Substitution energy and distance to the site's neighbours of antimony-doped crystals that contain sulfur

Below are the substitution energy and distance to the site's neighbours of 7 antimony-doped crystals that contain sulfur. Each value was computed with PBE in VASP 6.6.1.

| crystal | crystal structure | defect | substitution energy (eV) | mean distance to neighbours (Å) |
|---|---|---|---|---|
| CuAsS | Pnma | Sb-doped, cell of 24 atoms | 0.1 | 2.613 |
| S | P3_121 | Sb-doped, cell of 27 atoms | 0.5 | 2.467 |
| HfSn3S8 | R-3m | Sb-doped, cell of 24 atoms | 0.7 | 2.644 |
| AlAgSeS | R3m | Sb-doped, +3% biaxial strain in the (0001) plane, cell of 28 atoms | 1.0 | 2.717 |
| Zn5HgSe3S3 | P3m1 | Sb-doped, cell of 36 atoms | 1.9 | 2.675 |
| Hf3TeS5 | – | Sb-doped, sheet, cell of 36 atoms | 2.1 | 2.962 |
| Cd2SeS | R3m | Sb-doped, cell of 28 atoms | 2.3 | 2.773 |

In most of the table, where the distance to the site's neighbours is larger, the substitution energy is higher as well. The tendency does not hold for Sb-doped CuAsS and Sb-doped S. The distance to the site's neighbours of Sb-doped CuAsS, 2.613 Å, is larger than that of Sb-doped S, 2.467 Å, but its substitution energy, 0.1 eV, is lower than the 0.5 eV of Sb-doped S.

Of the crystals listed, Sb-doped Cd2SeS has the highest substitution energy, 2.3 eV, and Sb-doped CuAsS has the lowest, 0.1 eV. Averaged over the 3 crystals that contain selenium, the substitution energy is 1.7 eV, compared with 0.8 eV for the rest. Here the defects are neutral. In computing their energies, atoms are taken from or returned to the pure elements.